# Table: formation energy and transverse speed of sound for crystals of two elements

For 11 crystals of two elements we calculated the formation energy and transverse speed of sound with r2SCAN in GPAW, and the results are in the table below.

\begin{tabular}{lrr}
\hline
crystal & formation energy (eV/atom) & transverse speed of sound (km/s) \\
\hline
WSe3 (ReO3 type) & 0.2122 & 2.393 \\
GeTe (rock salt) & -0.0012 & 2.718 \\
Zn6Mo (Fm-3m) & -0.0384 & 2.639 \\
MnGa2 (P4/mmm) & -0.1704 & 2.955 \\
SiC (wurtzite) & -0.3189 & 7.898 \\
InAs (zinc blende) & -0.3988 & 2.296 \\
Li2Pt (P6/mmm) & -0.5467 & 1.890 \\
NbPt (Pmma) & -0.6737 & 2.706 \\
CaPd2 (cubic Laves) & -0.7191 & 2.333 \\
HfC (rock salt) & -1.1369 & 3.965 \\
ScS (rock salt) & -2.1507 & 4.047 \\
\hline
\end{tabular}

WSe3 comes out with the highest formation energy, at 0.2122 eV/atom, while ScS has the lowest formation energy, at −2.1507 eV/atom. There is no clear pattern linking the formation energy to the transverse speed of sound in this table.